Elastic constant C44 and median optical transition energy of crystals of four elements

For 6 crystals of four elements, the table gives the elastic constant C44 and median optical transition energy. The calculations used PBEsol as implemented in VASP.

\begin{tabular}{lrrr}
\hline
crystal & structure & C44 (GPa) & median optical transition energy (eV) \\
\hline
CaMg2SbN & P4/mmm & 56.11 & 2.640 \\
Mg4ZnHgAs4 & P3m1 & 23.30 & 2.808 \\
CaMg2PN & P4/mmm & 59.21 & 3.248 \\
SrCaTi2O6 & P4/mmm & 102.21 & 5.573 \\
Ba2ZrTiO6 & P4/mmm & 101.08 & 7.038 \\
Sr2ZrSnO6 & P4/mmm & 78.40 & 8.113 \\
\hline
\end{tabular}

The median optical transition energy and the elastic constant C44 tend to rise together. An exception is Sr2ZrSnO6. Its median optical transition energy is higher than that of SrCaTi2O6 (8.113 eV against 5.573 eV), but its elastic constant C44 is lower: 78.40 GPa against 102.21 GPa. The highest median optical transition energy in the table is that of Sr2ZrSnO6, 8.113 eV. The lowest is that of CaMg2SbN, 2.640 eV.